**Point defects in crystals that contain copper: distance to the site's neighbours and change in volume per atom**

The table lists distance to the site's neighbours and change in volume per atom for 11 point defects in crystals that contain copper. All values were calculated with EAM in LAMMPS.

| crystal | crystal structure | defect | mean distance to neighbours (Å) | change in volume (%) |
|---|---|---|---|---|
| CuPd7 | Fm-3m | Co-doped, cell of 32 atoms | 2.721 | -0.14 |
| NiCu | P4/mmm | Co-doped, cell of 32 atoms | 2.522 | 0.04 |
| MgCu2 | cubic Laves | Ag-doped, cell of 24 atoms | 2.620 | 1.85 |
| Cu3Au | P-6m2 | 25% Pt | 2.683 | -2.04 |
| CuAu3 | Cmmm | 25% Pt | 2.819 | 1.00 |
| CuPd | CsCl type | 12.5% Pt | 2.631 | 0.62 |
| Co2Cu4Pt | R3m | 25% Ag, −3.6% biaxial strain in the (0001) plane | 2.636 | 3.94 |
| Cu3Pd | Cu3Au type | Ag-doped, cell of 32 atoms | 2.651 | 0.87 |
| NiCu9 | P-6m2 | 3.7% Ag | 2.612 | 1.63 |
| Al5Cu2Ag5 | P3m1 | 6.67% Pb | 3.160 | 3.60 |
| Al5Cu | Cmmm | Au-doped, cell of 36 atoms | 2.843 | 0.92 |

There is no clear link between change in volume per atom and distance to the site's neighbours in these data.